Table of maximum atomic spin moment, change in volume per atom and distance to the site's neighbours for point defects in crystals that contain zirconium

For 9 point defects in crystals that contain zirconium, the maximum atomic spin moment, change in volume per atom and distance to the site's neighbours were calculated with PBEsol using VASP, and the results are collected in the table below.

| crystal | crystal structure | defect | max. spin moment of an atom (μB) | change in volume (%) | mean distance to neighbours (Å) |
|---|---|---|---|---|---|
| ZrTiPt6 | P6_3/mmc | Mn-doped, cell of 32 atoms | 3.811 | -0.1 | 2.81 |
| ZrHf3O8 | I-42m | V-doped, cell of 24 atoms | 0.924 | -0.2 | 1.84 |
| CaZrTa2O8 | C2 | W-doped, cell of 24 atoms | 0.673 | 0.0 | 1.89 |
| ZrO2 | I4_1/amd | Nb-doped, cell of 30 atoms | 0.527 | -0.8 | 2.03 |
| Li4ZrO4 | Cmcm | 6.25% N | 0.520 | 1.0 | 2.08 |
| Zr3HfO8 | Pmm2 | 6.25% N | 0.499 | 1.9 | 2.12 |
| Ba2ZrSnO6 | P4/mmm | P-doped, cell of 40 atoms | 0.302 | 3.7 | 2.38 |
| Ba2ZrO4 | I4/mmm | Sb-doped, cell of 35 atoms | 0.254 | 0.6 | 2.14 |
| ZrNi5 | F-43m | 5% Ag | 0.089 | 1.7 | 2.81 |

At 3.7 %, the change in volume per atom of P-doped Ba2ZrSnO6 is the largest in the set. At the other end, Nb-doped ZrO2 has a change in volume per atom of -0.8 %. Sorting the table by maximum atomic spin moment shows the change in volume per atom generally decreasing, with some exceptions. For Mn-doped ZrTiPt6 and Nb-doped ZrO2 the pattern is reversed: Mn-doped ZrTiPt6 has the larger maximum atomic spin moment (3.811 μB vs 0.527 μB) but the larger change in volume per atom (-0.1 % vs -0.8 %).